The table below lists the maximum gap near the Fermi level and distance to the site's neighbours of 10 point defects in crystals that contain tin, all calculated with r2SCAN in VASP.

| crystal | crystal structure | defect | max. gap near the Fermi level (eV) | mean distance to neighbours (Å) |
|---|---|---|---|---|
| ThPdSn | half-Heusler | 25% As | 0.4 | 2.94 |
| SiGeSn2O8 | Cmmm | Sb-doped, cell of 48 atoms | 1.8 | 2.04 |
| ZrSn3O8 | Immm | Ti-doped, cell of 24 atoms | 2.5 | 2.00 |
| Ge3SnO8 | Cmmm | N-doped, cell of 24 atoms | 1.6 | 1.97 |
| NaSnP | P6_3mc | Al-doped, cell of 24 atoms | 0.4 | 2.39 |
| PtSnSe4 | – | 16.7% Al, sheet | 1.0 | 2.57 |
| Pt2SnS6 | – | Br-doped, sheet, cell of 27 atoms | 1.0 | 2.90 |
| HfSnS4 | Imma | P-doped, cell of 24 atoms | 0.7 | 2.62 |
| HfSnO4 | Pmn2_1 | Ta-doped, cell of 24 atoms | 2.8 | 2.02 |
| MgSnP2S6 | – | Si-doped, sheet, cell of 30 atoms | 1.9 | 2.14 |

The 4 crystals that contain oxygen had a mean maximum gap near the Fermi level of 2.2 eV. The others had a mean of 0.9 eV. In most cases, a crystal with a larger maximum gap near the Fermi level showed a smaller distance to the site's neighbours. One case ran the other way: Br-doped Pt2SnS6, with the larger maximum gap near the Fermi level (1.0 eV against 0.4 eV for Al-doped NaSnP), had a distance to the site's neighbours of 2.90 Å, larger than the 2.39 Å of Al-doped NaSnP.